Listed: lattice parameter a and transverse speed of sound of 16 crystals with the rock-salt structure, computed with SevenNet-0 in SevenNet 0.13.0.

| crystal | a (Å) | transverse speed of sound (km/s) |
|---|---|---|
| TiC | 4.34 | 5.729 |
| MgO | 4.25 | 5.028 |
| ZrC | 4.72 | 4.837 |
| NbC | 4.50 | 4.220 |
| ZrN | 4.62 | 3.792 |
| HfN | 4.54 | 2.610 |
| CoS | 4.68 | 2.579 |
| NaCl | 5.69 | 2.563 |
| CaSe | 5.96 | 2.557 |
| ZrAs | 5.48 | 2.553 |
| BaS | 6.46 | 2.262 |
| SmS | 5.67 | 1.973 |
| SnS | 5.85 | 1.925 |
| KCl | 6.37 | 1.864 |
| SnSe | 6.06 | 1.815 |
| HfGe | 5.43 | 1.776 |

The highest transverse speed of sound is found for TiC (5.729 km/s), the lowest for HfGe (1.776 km/s). A larger lattice parameter a mostly goes with a lower transverse speed of sound here. The trend is not followed by CaSe and HfGe. The lattice parameter a of CaSe is larger (5.96 Å, against 5.43 Å for HfGe), while the transverse speed of sound of CaSe, at 2.557 km/s, is higher than the 1.776 km/s of HfGe. One more exception concerns ZrC and HfN. The lattice parameter a is larger for ZrC (4.72 Å) than for HfN (4.54 Å), while the transverse speed of sound of ZrC (4.837 km/s) is higher than that of HfN (2.610 km/s). Similar lattice parameter a does not imply similar transverse speed of sound, as shown by ZrC (4.72 Å, 4.837 km/s) and CoS (4.68 Å, 2.579 km/s). A mean transverse speed of sound of 4.929 km/s is found for the 3 crystals that contain carbon, against 2.561 km/s for the rest.